## Distance to the site's neighbours, change in volume per atom and maximum gap near the Fermi level for a set of point defects in crystals that contain silicon: calculated values

Calculations with PBE in GPAW 26.7.0 were carried out for 7 point defects in crystals that contain silicon. The table gives the resulting distance to the site's neighbours, change in volume per atom and maximum gap near the Fermi level.

```
crystal   crystal structure                                           defect  mean distance to neighbours (Å)  change in volume (%)  max. gap near the Fermi level (eV)
BaNa2Si4               Ima2                       Mg-doped, cell of 28 atoms                            3.520                 −0.78                                 0.2
Si3Ge                 P-3m1                       Ga-doped, cell of 32 atoms                            2.424                  0.12                                 0.2
SiGe            zinc blende                       As-doped, cell of 32 atoms                            2.465                  0.12                                 0.5
SiSnC2                 P3m1                                         11.1% Bi                            2.299                  1.55                                 0.7
Si2Ge                    Pm                                         6.25% Ga                            2.441                  0.84                                 0.3
VCoSi          half-Heusler                                           25% Ti                            2.415                  1.99                                 0.5
TiPtSi                I-4m2  25% Ta, −0.8% biaxial strain in the (001) plane                            2.570                  1.12                                 0.9
```

There is a general tendency for the distance to the site's neighbours to be smaller in crystals with a larger change in volume per atom. Not every pair follows the trend, however. TiPtSi with 25% Ta has a larger change in volume per atom than Ga-doped Si3Ge, with 1.12 % compared with 0.12 %, but its distance to the site's neighbours of 2.570 Å is larger than the 2.424 Å of Ga-doped Si3Ge. Of the crystals in the table, Mg-doped BaNa2Si4 has the largest distance to the site's neighbours at 3.520 Å, and SiSnC2 with 11.1% Bi the smallest at 2.299 Å.